Below are 10 point defects in crystals that contain tungsten. For each one, the table shows the defect formation energy and gap between filled and empty levels that come out of our r2SCAN+D3(BJ) calculations in GPAW.

| crystal | crystal structure | defect | defect formation energy (eV) | gap between filled and empty levels (eV) |
|---|---|---|---|---|
| W3MoS8 | Pmm2 | W vacancy (site 2 of 3), cell of 23 atoms | 6.642 | 0.0 |
| WMoS4 | P-6m2 | W vacancy, cell of 23 atoms | 6.634 | 0.0 |
| WMo3Se2S6 | Pmm2 | S-on-Mo antisite (next to 2 S and 4 Se), cell of 24 atoms | 5.928 | 0.0 |
| W4SeS7 | Cm | S vacancy (site 3 of 7), cell of 23 atoms | 3.645 | 0.5 |
| WMoTeSe3 | P3m1 | Se vacancy (site 6 of 6), cell of 35 atoms | 3.371 | 0.3 |
| W3MoSe7S | P3m1 | Se vacancy (site 2 of 7), cell of 35 atoms | 3.216 | 0.6 |
| W2TeSe2S | P3m1 | Te-on-Se antisite (site 1 of 2), cell of 24 atoms | 0.864 | 0.6 |
| WTeSe | P6_3mc | Te-on-Se antisite, cell of 24 atoms | 0.750 | 0.9 |
| WMoSe4 | Pmmn | W-on-Mo antisite, cell of 24 atoms | 0.401 | 1.0 |
| WMo3S8 | Pmm2 | W-on-Mo antisite (site 1 of 3), cell of 24 atoms | 0.160 | 1.0 |

If we compare any two crystals, the one with the higher defect formation energy most often has the smaller gap between filled and empty levels. Compare the S vacancy in W4SeS7 with the Se vacancy in WMoTeSe3. With 3.645 eV against 3.371 eV, the S vacancy in W4SeS7 has the higher defect formation energy, yet its gap between filled and empty levels of 0.5 eV comes out larger than the 0.3 eV we find for the Se vacancy in WMoTeSe3. Each defect is neutral, and we count its energy with atoms going to or coming from the pure elements.